Calculations with LDA in CP2K 2026.2 supplied the maximum shift of a host atom, outward shift of the neighbours and defect formation energy shown here for 16 point defects in crystals that contain selenium.

```json
[
  {"crystal": "ZrTiSe2S2", "crystal structure": "P-3m1", "defect": "S-on-Se antisite, cell of 24 atoms", "max. shift of a host atom (Å)": 0.02, "mean outward shift of neighbours (Å)": -0.024, "defect formation energy (eV)": -0.63},
  {"crystal": "MgScSe2I", "crystal structure": "I-4m2", "defect": "I vacancy, cell of 24 atoms", "max. shift of a host atom (Å)": 0.26, "mean outward shift of neighbours (Å)": 0.175, "defect formation energy (eV)": 3.26},
  {"crystal": "Ge2SnTe2Se", "crystal structure": "P3m1", "defect": "Te-on-Ge antisite (next to 6 Te), cell of 24 atoms", "max. shift of a host atom (Å)": 0.21, "mean outward shift of neighbours (Å)": 0.130, "defect formation energy (eV)": 1.34},
  {"crystal": "BiSb3Te3Se3", "crystal structure": "Cm", "defect": "Se-on-Sb antisite (next to 3 Se and 3 Te), cell of 30 atoms", "max. shift of a host atom (Å)": 0.22, "mean outward shift of neighbours (Å)": -0.059, "defect formation energy (eV)": 1.07},
  {"crystal": "Sn4SeS7", "crystal structure": "Cm", "defect": "Se-on-Sn antisite (site 4 of 4), cell of 24 atoms", "max. shift of a host atom (Å)": 0.03, "mean outward shift of neighbours (Å)": -0.018, "defect formation energy (eV)": 1.72},
  {"crystal": "TiSnSe4", "crystal structure": "P-3m1", "defect": "Se vacancy (next to 3 Ti), cell of 23 atoms", "max. shift of a host atom (Å)": 0.28, "mean outward shift of neighbours (Å)": 0.270, "defect formation energy (eV)": 2.45},
  {"crystal": "ZnCd2SeS2", "crystal structure": "I-4m2", "defect": "Se vacancy, cell of 29 atoms", "max. shift of a host atom (Å)": 0.54, "mean outward shift of neighbours (Å)": -0.536, "defect formation energy (eV)": 2.27},
  {"crystal": "GaInSe2", "crystal structure": "P-6m2", "defect": "In vacancy, cell of 31 atoms", "max. shift of a host atom (Å)": 1.33, "mean outward shift of neighbours (Å)": -0.783, "defect formation energy (eV)": 2.58},
  {"crystal": "Cd3Hg3Te4Se2", "crystal structure": "Cm", "defect": "Te vacancy (next to 3 Cd and 1 Hg), cell of 23 atoms", "max. shift of a host atom (Å)": 1.59, "mean outward shift of neighbours (Å)": -0.155, "defect formation energy (eV)": 2.01},
  {"crystal": "Sn2Te2SeS", "crystal structure": "P3m1", "defect": "Te vacancy (site 1 of 2), cell of 23 atoms", "max. shift of a host atom (Å)": 0.12, "mean outward shift of neighbours (Å)": 0.005, "defect formation energy (eV)": 0.59},
  {"crystal": "CdPbTeSe", "crystal structure": "R3m", "defect": "Se-on-Te antisite, +3% biaxial strain in the (0001) plane, cell of 28 atoms", "max. shift of a host atom (Å)": 0.20, "mean outward shift of neighbours (Å)": -0.138, "defect formation energy (eV)": -0.23},
  {"crystal": "ZrSnSe2S2", "crystal structure": "P3m1", "defect": "Zr-on-Sn antisite, cell of 24 atoms", "max. shift of a host atom (Å)": 0.13, "mean outward shift of neighbours (Å)": -0.024, "defect formation energy (eV)": -2.94},
  {"crystal": "Sb2Te2Se", "crystal structure": "R-3m", "defect": "Sb vacancy, cell of 34 atoms", "max. shift of a host atom (Å)": 0.10, "mean outward shift of neighbours (Å)": 0.018, "defect formation energy (eV)": 1.95},
  {"crystal": "InSe", "crystal structure": "R3m", "defect": "Se vacancy (site 1 of 2), cell of 27 atoms", "max. shift of a host atom (Å)": 0.38, "mean outward shift of neighbours (Å)": -0.332, "defect formation energy (eV)": 2.24},
  {"crystal": "Pb2TeSe", "crystal structure": "C2/m", "defect": "Pb vacancy (next to 2 Se and 4 Te), cell of 23 atoms", "max. shift of a host atom (Å)": 0.28, "mean outward shift of neighbours (Å)": -0.052, "defect formation energy (eV)": 1.68},
  {"crystal": "Sb6Te7Se2", "crystal structure": "C2/m", "defect": "Sb vacancy (site 2 of 2), cell of 29 atoms", "max. shift of a host atom (Å)": 0.24, "mean outward shift of neighbours (Å)": 0.028, "defect formation energy (eV)": 1.64}
]
```

The I vacancy in MgScSe2I has the highest defect formation energy in the table, at 3.26 eV, and the Zr-on-Sn antisite in ZrSnSe2S2 the lowest, at -2.94 eV. Across the table, maximum shift of a host atom mostly increases along with defect formation energy, so a higher defect formation energy tends to mean a larger maximum shift of a host atom. The I vacancy in MgScSe2I and the Te vacancy in Cd3Hg3Te4Se2 run against this tendency: the I vacancy in MgScSe2I has the higher defect formation energy of the two (3.26 eV against 2.01 eV), yet its maximum shift of a host atom is smaller (0.26 Å against 1.59 Å). Averaged over the 5 crystals that contain sulfur, the defect formation energy is 0.20 eV. For the rest, it is 1.82 eV.

Neutral defects only, with energies for atoms exchanged with the pure elements.